### Mean nearest-neighbour distance and density computed for crystals that contain arsenic

Below are the mean nearest-neighbour distance and density of 8 crystals that contain arsenic. The calculations used LDA as implemented in CP2K.

| crystal | mean nearest-neighbour distance (Å) | density (g/cm³) |
|---|---|---|
| AlSb2AsTe5 (P3m1) | 2.9341 | 6.43 |
| Zn5CdAs4 (P-42m) | 2.5104 | 6.03 |
| GaIn3As2P2 (Pmm2) | 2.4747 | 5.24 |
| Ga5In3As8 (Cm) | 2.4655 | 5.55 |
| Al3Ga5As8 (Cm) | 2.4341 | 4.80 |
| In6AsP2N3 (P3m1) | 2.2777 | 5.98 |
| AlGa2BAs4 (Cm) | 2.2495 | 5.01 |
| Al3Ga5As5N3 (P3m1) | 2.1477 | 4.99 |

The mean nearest-neighbour distance ranges from 2.1477 Å for Al3Ga5As5N3 to 2.9341 Å for AlSb2AsTe5. Crystals with a higher density mostly have a larger mean nearest-neighbour distance as well. In6AsP2N3 and GaIn3As2P2 go against this tendency. In6AsP2N3 has the higher density (5.98 g/cm³ against 5.24 g/cm³), yet its mean nearest-neighbour distance is smaller: 2.2777 Å against 2.4747 Å.